The table lists the ionisation energy, electron affinity and minimum direct gap of 15 films with (100) faces. All values were calculated with rSCAN in VASP. Before these calculations, the structures were relaxed with r2SCAN.

| crystal | crystal structure | film | ionisation energy (eV) | electron affinity (eV) | minimum direct gap (eV) |
|---|---|---|---|---|---|
| GeO2(100) | rutile | 11.1 Å | 8.86 | 6.1 | 2.8 |
| TiGeO4(100) | P-42_1m | 9.1 Å | 8.32 | 5.9 | 2.5 |
| GaB2N3(100) | Imm2 | 4.1 Å | 5.89 | 4.5 | 1.5 |
| ZrSO(100) | P4/nmm | 9.0 Å | 6.25 | 4.3 | 1.9 |
| Pb4Te3S(100) | C2/m | 21.8 Å | 5.31 | 4.3 | 1.1 |
| LaTaSiGeO8(100) | I-4m2 | 10.4 Å | 7.22 | 4.2 | 3.1 |
| Sc2GeTe4(100) | I-4m2 | 8.7 Å | 4.91 | 4.2 | 0.7 |
| Al2PN(100) | P-4m2 | 16.0 Å | 5.06 | 4.1 | 1.5 |
| AlIn2Sb3(100) | I-4m2 | 9.1 Å | 4.90 | 3.9 | 1.1 |
| BSbO4(100) | I-4 | 9.6 Å | 6.97 | 3.8 | 3.2 |
| Mg5Te3Se2(100) | C2/m | 13.7 Å | 5.47 | 3.8 | 1.7 |
| HfO2(100) | Pca2_1 | 5.2 Å | 7.79 | 3.2 | 4.6 |
| SrAgSF(100) | P4/nmm | 8.1 Å | 4.03 | 2.8 | 1.2 |
| Sc5InN6(100) | C2/m | 6.8 Å | 3.95 | 2.8 | 1.2 |
| BaCdAsF(100) | P4/nmm | 8.8 Å | 3.66 | 2.5 | 1.2 |

The ionisation energy and the minimum direct gap tend to rise together. A higher ionisation energy mostly goes with a larger minimum direct gap. One exception is Sc2GeTe4(100). It has a higher ionisation energy than BaCdAsF(100) (4.91 eV against 3.66 eV), but a smaller minimum direct gap (0.7 eV against 1.2 eV). The minimum direct gap ranges from 0.7 eV for Sc2GeTe4(100) to 4.6 eV for HfO2(100).